Crystals of space group P-3m1 and their minimum optical phonon frequency and minimum direct gap

The table below lists the minimum optical phonon frequency and minimum direct gap of 14 crystals of space group P-3m1, as calculated with PBE in VASP.

```
crystal     min. optical phonon at Γ (cm⁻¹)  minimum direct gap (eV)
Al2InN3                                 148                     2.66
SrMg2N2                                 131                     1.70
Mg2ZnO3                                 130                     2.98
SrZn2N2                                 122                     0.43
Sr2CaO3                                  94                     3.52
MgCd2O3                                  88                     0.56
ScInN2                                   73                     1.16
K2NaCl3                                  71                     4.95
Rb3BrCl2                                 59                     4.55
BaSrMg4As4                               56                     1.37
Ba2SrO3                                  56                     2.43
Na3I2Cl                                  42                     3.29
K3NaCr2O8                                29                     2.91
YGa2N3                                 −164                     1.39
```

Of the crystals listed, Al2InN3 has the highest minimum optical phonon frequency, 148 cm⁻¹, and YGa2N3 the lowest, −164 cm⁻¹. The minimum direct gap does not follow the minimum optical phonon frequency in any evident way here.

A negative number in this phonon table stands for an imaginary frequency. It indicates that the crystal is not stable in the structure considered.